Below you'll find density of states near the Fermi level and mean nearest-neighbour distance of 18 films with (111) faces, as calculated with PBE in GPAW 26.7.0.

| crystal | crystal structure | film | DOS within 0.2 eV of the Fermi level (states/eV per atom) | mean nearest-neighbour distance (Å) |
|---|---|---|---|---|
| Co3Cu2(111) | – | 10 Å, Cu at the surface | 0.82 | 2.44 |
| Mo(111) | – | 13 Å, Mo at the surface | 0.86 | 2.62 |
| Nb(111) | bcc | 6.7 Å | 1.08 | 2.68 |
| Al(111) | fcc | 16.3 Å | 0.44 | 2.86 |
| Co(111) | fcc | 6.1 Å | 1.28 | 2.47 |
| Ti4Ni3Mo2(111) | – | 10 Å, Mo at the surface | 1.46 | 2.45 |
| CuPd(111) | – | 8 Å, Pd at the surface | 0.44 | 2.57 |
| Cu3Pd2(111) | – | 10 Å, Pd at the surface | 0.40 | 2.56 |
| Ir2P(111) | antifluorite | 19.4 Å | 0.38 | 2.40 |
| LuGa3(111) | Cu3Au type | 4.9 Å | 0.57 | 2.72 |
| K(111) | bcc | 21.4 Å | 0.87 | 4.47 |
| TiCo2Si3(111) | – | 12 Å, Ti at the surface | 0.79 | 2.32 |
| NbMo6(111) | – | 13 Å, Nb at the surface | 0.96 | 2.64 |
| Au(111) | fcc | 21.6 Å | 0.31 | 2.95 |
| LiZn(111) | Fd-3m | 14.2 Å | 0.34 | 2.63 |
| Pt(111) | fcc | 11.5 Å | 2.09 | 2.80 |
| Ti2Ni(111) | antifluorite | 6.8 Å | 2.06 | 2.51 |
| Mg4Hg2Sn3(111) | – | 12 Å, Hg at the surface | 0.15 | 2.88 |

The highest density of states near the Fermi level in the table belongs to Pt(111) at 2.09 states/eV per atom, and the lowest to Mg4Hg2Sn3(111) at 0.15 states/eV per atom. For these crystals, knowing the mean nearest-neighbour distance tells you little about the density of states near the Fermi level. Mean density of states near the Fermi level: 1.44 states/eV per atom for the 3 crystals that contain titanium, 0.73 states/eV per atom for all the others.